Density, effective hole mass, median optical transition energy and formation energy, calculated with PBEsol in VASP, for 15 crystals that contain silver. Values are below.

| crystal | density (g/cm³) | hole mass (mₑ) | median optical transition energy (eV) | formation energy (eV/atom) |
|---|---|---|---|---|
| Mg4GaInAg2S8 (Amm2) | 3.5 | 0.71 | 6.1 | −0.94 |
| AlGa2Ag3S6 (P31c) | 5.2 | 0.58 | 4.5 | −0.52 |
| Ca2Ag3AuSi2S8 (P2) | 4.6 | 2.07 | 5.0 | −0.81 |
| ScAgO2 (R-3m) | 5.7 | 0.63 | 5.3 | −2.35 |
| Na3Al2AgB2S8 (C2) | 2.8 | 1.14 | 6.2 | −0.86 |
| ScAg2BiS4 (P2/m) | 6.2 | 0.20 | 3.0 | −0.71 |
| MgCuAgSiSe4 (I-4) | 4.9 | 0.28 | 4.4 | −0.50 |
| AgGaS2 (I-42d) | 4.8 | 0.35 | 5.2 | −0.52 |
| Zr2Zn2Cu3AgSe8 (C2) | 5.6 | 0.79 | 3.2 | −0.58 |
| Ca2AgAu3Si2S8 (P2) | 5.2 | 0.45 | 5.1 | −0.78 |
| VAgO3 (R-3) | 5.9 | 1.91 | 3.1 | −1.70 |
| AlAgSe2 (I-42d) | 5.0 | 0.32 | 4.9 | −0.57 |
| AlGaAg2Se4 (I-4) | 5.4 | 0.22 | 4.4 | −0.49 |
| ScAgS2 (I-42d) | 3.9 | 1.11 | 4.3 | −1.10 |
| Mg2InAgS4 (I-42m) | 3.6 | 0.52 | 5.9 | −0.92 |

Trend: higher median optical transition energy, lower density. It holds for most rows, not all. ScAgO2 is an exception with respect to ScAgS2. Its median optical transition energy is higher (5.3 eV against 4.3 eV), but its density is higher (5.7 g/cm³ against 3.9 g/cm³). Largest value of median optical transition energy is for Na3Al2AgB2S8 (6.2 eV). Smallest is for ScAg2BiS4 (3.0 eV). These calculations do not show whether all of these crystals can be made. Some exist only on paper.